## Table of Fermi velocities for crystals of three elements

The following entries cover 11 crystals of three elements. Their Fermi velocities are calculated values, obtained with PBE in FLEUR. The geometries were taken from an earlier relaxation with LDA. The mean atomic mass requires no calculation beyond the formula itself.

\begin{tabular}{lrrr}
\hline
crystal & structure & mean Fermi velocity (×10⁵ m/s) & mean atomic mass (u) \\
\hline
VCo2Si & Heusler & 2.05 & 49.2 \\
La2ScTa & Pmm2 & 2.52 & 125.9 \\
FeCo2Si & Heusler & 2.74 & 50.4 \\
Ti2MnCr & Heusler & 3.35 & 50.7 \\
Ta2GeC & P3m1 & 3.48 & 111.6 \\
CdSiSb2 & P3m1 & 4.14 & 96.0 \\
VBC & P-6m2 & 4.50 & 24.6 \\
CoRhRu2 & P2/m & 4.61 & 91.0 \\
SnPbBi2 & P-6m2 & 7.13 & 186.0 \\
LiAuSb & half-Heusler & 8.53 & 108.6 \\
Li2AlAg & Heusler & 10.71 & 37.2 \\
\hline
\end{tabular}

Across the table, the mean atomic mass does not follow the Fermi velocity in any evident way. At one end of the range stands Li2AlAg, with a Fermi velocity of 10.71 ×10⁵ m/s. At the other stands VCo2Si, with 2.05 ×10⁵ m/s.